**Table of computed elastic constant C12, Debye temperature, mean nearest-neighbour distance and elastic constant C33 for crystals that contain tantalum**

Calculations with EAM in LAMMPS provided the elastic constant C12, Debye temperature, mean nearest-neighbour distance and elastic constant C33 of the 10 crystals that contain tantalum collected in the following table.

| crystal | structure | C12 (GPa) | elastic Debye temperature (K) | mean nearest-neighbour distance (Å) | C33 (GPa) |
|---|---|---|---|---|---|
| Ta2Mo5 | I4/mmm | 175.8 | 382 | 2.7563 | 383.17 |
| Ta4WMo5 | P4/mmm | 177.3 | 344 | 2.7750 | 344.62 |
| Ta2W2Mo | I4mm | 182.5 | 332 | 2.7685 | 371.85 |
| TaMo2 | P4/mmm | 171.9 | 369 | 2.7619 | 364.91 |
| TaMo2 | P-3m1 | 174.5 | 375 | 2.7577 | 394.29 |
| Ta8Co | I4/mmm | 154.7 | 244 | 2.7917 | 241.12 |
| TaPtMo2 | P4_2/mmc | 153.1 | 335 | 2.6174 | 453.43 |
| Ta8Pd | I4/mmm | 156.5 | 254 | 2.8388 | 239.74 |
| TaCu2 | P6/mmm | 91.2 | 287 | 2.5125 | 315.61 |
| Ta2Ni | I4/mcm | 181.9 | 246 | 2.5663 | 194.46 |

- No evident connection between the Debye temperature and the elastic constant C12 can be discerned in these data.
- A comparison of averages gives a mean elastic constant C12 of 172.5 GPa for the 6 crystals that contain molybdenum, against 146.1 GPa for all other entries.
- Of all the entries, Ta2W2Mo shows the highest elastic constant C12 (182.5 GPa), while TaCu2 shows the lowest elastic constant C12 (91.2 GPa).